Densities of states near the Fermi level for a set of crystals that contain germanium

The densities of states near the Fermi level given here for 10 crystals that contain germanium are calculated values (LDA, CP2K). The calculations used crystal structures that had been relaxed with r2SCAN. Values of the mean atomic mass were obtained from the formula, not from the calculations.

<table>
<tr><th>crystal</th><th>structure</th><th>DOS within 0.2 eV of the Fermi level (states/eV per atom)</th><th>mean atomic mass (u)</th></tr>
<tr><td>SnGeSiC</td><td>Cm</td><td>0.279</td><td>57.9</td></tr>
<tr><td>Si3GeSn2</td><td>Imm2</td><td>0.066</td><td>65.7</td></tr>
<tr><td>V3Ge</td><td>P6_3/mmc</td><td>1.527</td><td>56.4</td></tr>
<tr><td>Si3Ge2SnC2</td><td>Pmm2</td><td>0.260</td><td>46.5</td></tr>
<tr><td>NiGe</td><td>Pnma</td><td>0.296</td><td>65.7</td></tr>
<tr><td>TiVSi2Ge2</td><td>C2</td><td>0.362</td><td>50.0</td></tr>
<tr><td>In2GeTe4</td><td>I-4m2</td><td>0.631</td><td>116.1</td></tr>
<tr><td>ScAgGe</td><td>P-62m</td><td>0.192</td><td>75.2</td></tr>
<tr><td>Si5Ge2C3</td><td>I-4m2</td><td>0.182</td><td>32.2</td></tr>
<tr><td>Ge3C</td><td>P2/m</td><td>0.143</td><td>57.5</td></tr>
</table>

The density of states near the Fermi level and the mean atomic mass show no systematic relation here. The density of states near the Fermi level ranges from 0.066 states/eV per atom for Si3GeSn2 to 1.527 states/eV per atom for V3Ge.